### Maximum atomic spin moments across crystals of space group P-6m2

Below are maximum atomic spin moments of 15 crystals of space group P-6m2. None of the values is measured. They were computed in VASP 6.6.1 with r2SCAN. Before these calculations, each structure was relaxed with PBE. The formula determines the mean atomic mass. No calculation was involved.

```
crystal,max. spin moment of an atom (μB),mean atomic mass (u)
BaCaV2O6,0.1,37.5
MnAl9CdMo,2.7,42.2
ZrCrN2,3.2,42.8
MgCo4Ge,1.9,55.4
FeCo3,2.8,58.2
YMn6Si3Ge2Sn,2.4,59.0
Co8SiGe3,1.8,59.8
Co2Cu,1.9,60.5
Mn3Cu3Sn2,3.7,74.1
TaMnFe4,3.5,76.5
Mn3Al3Ir2,3.9,78.8
Mn2BiCl,4.3,88.6
Mn2BiBr,4.3,99.7
Mn2BiI,4.3,111.4
Fe3W3Sn2,2.7,119.6
```

Mean maximum atomic spin moment: 4.3 μB for the 3 crystals that contain bismuth, 2.5 μB for all others. Sorting by maximum atomic spin moment roughly sorts by mean atomic mass too. The crystals with a larger maximum atomic spin moment mostly show a higher mean atomic mass. The trend fails for ZrCrN2 and Co2Cu. By maximum atomic spin moment, ZrCrN2 is ahead: 3.2 μB against 1.9 μB. By mean atomic mass, the result is lower for ZrCrN2: 42.8 u against 60.5 u.